**Young's modulus and formation energy across crystals that contain oxygen**

Here are 15 crystals that contain oxygen, each with its Young's modulus and formation energy as calculated with SevenNet-l3i5 in SevenNet.

| crystal | structure | Young's modulus (GPa) | formation energy (eV/atom) |
|---|---|---|---|
| InCuO | C2/m | 29.9 | -0.4863 |
| HfSe2O6 | P2_1/c | 44.6 | -1.7195 |
| SiGeS2O2 | C2 | 52.4 | -1.2824 |
| BaSrCu4O4 | I-4m2 | 62.6 | -1.3573 |
| Zn3CdSO3 | Pm | 71.5 | -1.0996 |
| KBiO2 | R-3m | 82.4 | -1.3135 |
| Mg6SeSO4 | P-3m1 | 114.7 | -1.9645 |
| AlAgSb4O12 | P2/m | 121.0 | -1.3698 |
| HfRuPb2O6 | C2/m | 121.5 | -1.7613 |
| ZrGeO3 | cubic perovskite | 145.4 | -1.9260 |
| Ba3HfSn2O9 | P-3m1 | 228.8 | -2.5993 |
| HfGeSn2O8 | P2/m | 237.9 | -2.0751 |
| BaSr2Hf3O9 | P-3m1 | 238.8 | -3.3706 |
| TiAl2GaO6 | R3 | 240.3 | -2.6133 |
| HfTi2SiO8 | P2/m | 275.4 | -2.9755 |

By formation energy, InCuO comes out on top with -0.4863 eV/atom and BaSr2Hf3O9 at the bottom with -3.3706 eV/atom. Crystals with a higher Young's modulus tend to have a lower formation energy. Zn3CdSO3 and HfSe2O6 are an exception. Zn3CdSO3 has a higher Young's modulus than HfSe2O6 (71.5 GPa and 44.6 GPa), but a higher formation energy (-1.0996 eV/atom and -1.7195 eV/atom). Crystals that contain hafnium (6 of them) average -2.4169 eV/atom in formation energy, against -1.4903 eV/atom for the remainder. The Young's modulus of HfGeSn2O8 (237.9 GPa) is close to that of BaSr2Hf3O9 (238.8 GPa). Their formation energy, however, differs clearly, at -2.0751 eV/atom against -3.3706 eV/atom.